This section collects band gaps for 11 crystals that contain lead. The values are results of r2SCAN calculations carried out with VASP. Structural relaxation had been done separately, with r2SCAN+rVV10, prior to the calculations reported here. Only the mean atomic mass is not a calculated quantity here. It is fixed by the formula.

```
crystal     structure  band gap (eV)  mean atomic mass (u)
PbTe             Cmcm          0.889                 167.4
Pb2TeSe        Pmn2_1          0.769                 155.2
PbI2             P3m1          2.630                 153.7
PbBr2            P3m1          2.915                 122.3
ZnPbSe2         P-6m2          0.480                 107.6
PbCl2            P3m1          3.164                  92.7
ZnCdPbO3         P4mm          0.000                  72.2
TiPbC2           P3m1          0.000                  69.8
SiPbC2          P-6m2          0.000                  64.8
Si3SnPbC3        P3m1          0.000                  55.8
Si4Ge2PbC3        R3m          0.000                  50.1
```

The series PbCl2 3.164 eV, PbBr2 2.915 eV, PbI2 2.630 eV replaces one element by the next one down the same group, and the band gap decreases with every step. There is a general tendency for the band gap to be larger in crystals whose mean atomic mass is higher. Against this trend, Pb2TeSe has a higher mean atomic mass than PbCl2 (155.2 u versus 92.7 u), and still the band gap of Pb2TeSe is smaller: 0.769 eV against 3.164 eV. Averaged over the 4 crystals that contain carbon, the band gap is 0.000 eV. For the remaining crystals the average is 1.550 eV. Although Pb2TeSe and PbI2 are very close in mean atomic mass, at 155.2 u and 153.7 u, their values of the band gap, 0.769 eV and 2.630 eV, are clearly apart.